**A table of density of states near the Fermi level and mean nearest-neighbour distance for films with (110) faces**

Below are the density of states near the Fermi level and mean nearest-neighbour distance of 15 films with (110) faces, obtained from PBEsol calculations in the unnamed plane-wave code.

\begin{tabular}{lrrrr}
\hline
crystal & crystal structure & film & DOS within 0.2 eV of the Fermi level (states/eV per atom) & mean nearest-neighbour distance (Å) \\
\hline
AlIr(110) & CsCl type & 16.9 Å & 0.243 & 2.54 \\
Nb8Au(110) & I4/mmm & 6.8 Å & 1.290 & 2.77 \\
Ta8Co(110) & I4/mmm & 20.3 Å & 0.938 & 2.73 \\
TiTaSi3Ge(110) & – & 8 Å, Ge at the surface & 0.537 & 2.52 \\
MgNbPt2(110) & P4/mmm & 4.0 Å & 0.794 & 2.69 \\
Al6Co5Cu5Sn4(110) & – & 10 Å, Sn at the surface & 0.543 & 2.46 \\
Ga5Pt6Ge(110) & – & 10 Å, Ge at the surface & 0.391 & 2.52 \\
Fe4CoPt5(110) & P4/mmm & 7.6 Å & 1.083 & 2.59 \\
Ni(110) & fcc & 8.6 Å & 1.816 & 2.38 \\
W3SeO5(110) & – & 10 Å, Se at the surface & 0.405 & 2.02 \\
MnFe2Co(110) & P4/mmm & 3.9 Å & 1.425 & 2.35 \\
FeRu2Pb(110) & Heusler & 11.0 Å & 1.009 & 2.59 \\
NbC(110) & rock salt & 7.9 Å & 0.509 & 2.14 \\
TiAu(110) & Pmma & 3.6 Å & 1.096 & 2.66 \\
MnCo3(110) & P4/mmm & 5.9 Å & 1.167 & 2.36 \\
\hline
\end{tabular}

No consistent trend links the density of states near the Fermi level to the mean nearest-neighbour distance here. With a mean nearest-neighbour distance of 2.38 Å, Ni(110) nearly matches MnCo3(110) at 2.36 Å, yet the density of states near the Fermi level differs markedly, 1.816 states/eV per atom against 1.167 states/eV per atom. Among these crystals, the mean nearest-neighbour distance is largest for Nb8Au(110) (2.77 Å) and smallest for W3SeO5(110) (2.02 Å).